Computed effective electron mass, effective hole mass and volume per atom for crystals of space group P3m1

The table lists the effective electron mass, effective hole mass and volume per atom of 10 crystals of space group P3m1, calculated with PBE+D3(BJ) in VASP. Mean atomic masses are obtained from the chemical formula, not from the calculations.

| crystal | electron mass (mₑ) | hole mass (mₑ) | volume per atom (Å³) | mean atomic mass (u) |
|---|---|---|---|---|
| GaInSe2 | 0.074 | 0.1 | 26.773 | 85.62 |
| Zn4TeSe2S | 0.115 | 0.3 | 23.175 | 72.39 |
| Sn3Se4S2 | 0.297 | 0.6 | 24.536 | 81.79 |
| BiTeI | 0.322 | 0.6 | 37.159 | 154.49 |
| Li4I3Cl | 0.389 | 1.1 | 27.587 | 55.49 |
| ZrSn2Se5S | 0.442 | 0.6 | 24.823 | 83.95 |
| WMoTe2SeS | 0.492 | 1.0 | 21.093 | 107.67 |
| W4Se5S3 | 0.511 | 0.9 | 18.910 | 102.20 |
| Mo2TeSeS2 | 0.594 | 1.0 | 19.390 | 77.10 |
| LiPO2 | 1.198 | 0.5 | 11.819 | 17.48 |

In general, the effective electron mass is smaller where the volume per atom is larger. Li4I3Cl and Zn4TeSe2S run against this tendency. The volume per atom is 27.587 Å³ for Li4I3Cl and 23.175 Å³ for Zn4TeSe2S, but the effective electron mass of Li4I3Cl, 0.389 mₑ, is larger than that of Zn4TeSe2S, 0.115 mₑ. BiTeI shows the largest volume per atom in the table, 37.159 Å³, while LiPO2 shows the smallest, 11.819 Å³.